### Survey of density of states near the Fermi level and substitution energy in scandium-doped crystals

The table lists the density of states near the Fermi level and substitution energy of 8 scandium-doped crystals, calculated with PBE+D3(BJ) in GPAW 26.7.0.

| crystal | crystal structure | defect | DOS within 0.4 eV of the Fermi level (states/eV per atom) | substitution energy (eV) |
|---|---|---|---|---|
| TaWSe4 | P-6m2 | Sc-doped, cell of 24 atoms | 0.30 | −0.68 |
| TaNbW2S8 | Cm | Sc-doped, cell of 24 atoms | 0.45 | −0.57 |
| ZrNbTeS3 | P3m1 | Sc-doped, cell of 24 atoms | 0.65 | −0.32 |
| TiMoSe4 | P-6m2 | Sc-doped, cell of 24 atoms | 0.56 | −0.24 |
| TiSe2 | CdI2 type | Sc-doped, −3.6% biaxial strain in the (0001) plane, cell of 27 atoms | 0.33 | −0.21 |
| TaWS4 | P-3m1 | Sc-doped, cell of 36 atoms | 0.29 | −0.04 |
| NbMoS4 | P-6m2 | Sc-doped, cell of 24 atoms | 0.27 | 0.03 |
| NbWS4 | P-6m2 | Sc-doped, cell of 24 atoms | 0.27 | 0.03 |

Crystals with a higher substitution energy tend to have a lower density of states near the Fermi level. The trend does not hold for Sc-doped TiMoSe4 against Sc-doped TaWSe4. Although Sc-doped TiMoSe4 has a higher substitution energy, −0.24 eV compared with −0.68 eV, its density of states near the Fermi level of 0.56 states/eV per atom is higher than the 0.30 states/eV per atom of Sc-doped TaWSe4.

The defects are neutral. Their energies refer to atoms exchanged with the pure elements.